Minimum optical phonon frequency and mean nearest-neighbour distance of crystals that contain oxygen

Using UPET 0.3.1 with PET-OMat-S, we computed the minimum optical phonon frequency and mean nearest-neighbour distance of 13 crystals that contain oxygen. The results are listed in the table.

```
crystal    structure  min. optical phonon at Γ (cm⁻¹)  mean nearest-neighbour distance (Å)
KLaO2           R-3m                             82.6                                 2.58
BaPd3O4         Cmmm                           -138.8                                 2.15
VPb2SbO6      P4/mmm                            -73.2                                 2.15
SnO2        P4_2/nmc                             49.9                                 2.05
TiO2            Pa-3                           -233.5                                 2.00
LiFe2AgO4       P2/m                             65.9                                 1.98
ReMoO6        P6/mmm                           -136.7                                 1.90
MoSe2O9        P-3m1                           -216.7                                 1.81
TaSb2PO10       Amm2                           -244.5                                 1.79
Mg2As2O7        C2/m                            -97.8                                 1.78
GeO2        P4_12_12                             57.0                                 1.77
WP2O8           Pnnm                             61.6                                 1.57
CrNiC2O6         R-3                            -98.1                                 1.47
```

KLaO2 came out with the highest minimum optical phonon frequency, 82.6 cm⁻¹, and TaSb2PO10 with the lowest minimum optical phonon frequency, -244.5 cm⁻¹. Within this set of crystals, minimum optical phonon frequency and mean nearest-neighbour distance showed no clear connection.

In the table of phonon frequencies, a negative value stood for an imaginary frequency, which meant that the structure was not stable in this form. It should be kept in mind that calculations of this kind cannot tell whether every one of these crystals can be made. Some have only been proposed on paper.